**Films that contain zinc: mean nearest-neighbour distance and surface energy**

Here are mean nearest-neighbour distance and surface energy for 9 films that contain zinc. The calculations used PET-OMat-S and were carried out in UPET 0.3.1.

```
crystal          crystal structure    film  mean nearest-neighbour distance (Å)  surface energy (J/m²)
Nb3ZnNi(110)                  I4mm   7.0 Å                               2.6483                  1.777
ZnSiN2(11-20)                 R-3m   4.2 Å                               1.9236                  2.157
CdZnS2(11-20)                 P3m1   3.9 Å                               2.3298                  0.246
ZnCdTeSe(11-20)                R3m   4.3 Å                               2.5171                  0.193
ZnPt3(111)              Cu3Au type   4.5 Å                               2.7209                  1.424
TiZn2Pd(110)                P4/mmm   4.2 Å                               2.6513                  1.197
ZnNi(110)                   P4/mmm   5.8 Å                               2.4763                  1.589
ZnCdSe2(11-20)                 R3m   8.3 Å                               2.4941                  0.235
Li2Zn(11-20)                   R3m  10.0 Å                               2.6241                  0.429
```

Knowing the surface energy of a crystal here says little about its mean nearest-neighbour distance. The 3 crystals that contain cadmium have a mean surface energy of 0.225 J/m². The others have a mean of 1.429 J/m².